**Mean nearest-neighbour distance, band gap and formation energy of crystals of three elements**

Calculations with revPBE+D3(BJ) in Quantum ESPRESSO gave the mean nearest-neighbour distance, band gap and formation energy of 9 crystals of three elements. The table below shows the results.

| crystal | mean nearest-neighbour distance (Å) | band gap (eV) | formation energy (eV/atom) |
|---|---|---|---|
| LaTlO3 (cubic perovskite) | 2.32 | 0.0 | -1.52 |
| Ga3AsN4 (P3m1) | 1.96 | 0.1 | -0.07 |
| Ga3InN4 (P3m1) | 1.97 | 0.8 | -0.34 |
| MgHgS2 (R3m) | 2.46 | 0.9 | -0.87 |
| CdPbI4 (P3m1) | 3.12 | 1.9 | -0.93 |
| Ca4SO3 (Pm-3m) | 2.53 | 2.9 | -2.68 |
| LaAlO3 (cubic perovskite) | 2.05 | 3.6 | -3.33 |
| K3Ca2Cl7 (I4/mmm) | 2.82 | 5.1 | -2.37 |
| Rb3Ca2Cl7 (I4/mmm) | 2.87 | 5.2 | -2.40 |

The band gap and the formation energy tend to move in opposite directions. A larger band gap usually goes with a lower formation energy. Compare Ga3InN4 and LaTlO3. The band gap is 0.8 eV for Ga3InN4 and 0.0 eV for LaTlO3. The formation energy is -0.34 eV/atom for Ga3InN4 and -1.52 eV/atom for LaTlO3. So Ga3InN4 has the larger band gap but the higher formation energy. Measured band gaps are usually larger than those calculated with revPBE+D3(BJ).